Calculated gap between filled and empty levels and change in volume per atom of point defects in crystals that contain oxygen

We calculated the gap between filled and empty levels and change in volume per atom of 18 point defects in crystals that contain oxygen using HSE06 as implemented in the unnamed plane-wave code. The table below collects the values.

```
crystal    crystal structure                      defect  gap between filled and empty levels (eV)  change in volume (%)
In2CdO4               spinel                      25% Ga                                      2.61                −4.659
MnNiHO3               Cmc2_1  Al-doped, cell of 24 atoms                                      3.56                −1.522
Ba2In2O5                Ima2  Zn-doped, cell of 36 atoms                                      0.00                −1.416
ZrO2                  P2_1/c  Ru-doped, cell of 24 atoms                                      2.14                −0.966
Ta2O5                   Pmmn                    6.25% Cr                                      2.36                −0.939
GeO2                  P3_121   P-doped, cell of 27 atoms                                      0.00                 0.317
GaAgO2                  R-3m                    7.69% Hg                                      0.00                 0.809
SiO2                  rutile   V-doped, cell of 48 atoms                                      3.29                 1.492
BaTiO3                   R3m                    11.1% Si                                      4.10                 1.519
SrTiO3                I4/mcm                      25% Bi                                      0.00                 1.680
TiO2                I4_1/amd  Sc-doped, cell of 30 atoms                                      0.00                 1.911
HfNb3O6                  R-3  As-doped, cell of 40 atoms                                      0.84                 2.258
Sc2Ge2O7                C2/m  Bi-doped, cell of 33 atoms                                      1.72                 2.344
MgAl2O4                 Cmcm   S-doped, cell of 70 atoms                                      5.51                 2.517
ZnO                 wurtzite                    5.56% Te                                      1.26                 3.416
InCuO2                  R-3m                     6.25% S                                      1.70                 3.517
CdSnO3                  Pnma                    8.33% Se                                      1.45                 8.406
LiLa2FeO6                R-3                     8.33% S                                      1.50                 8.533
```

The gaps between filled and empty levels did not follow the changes in volume per atom in any evident way.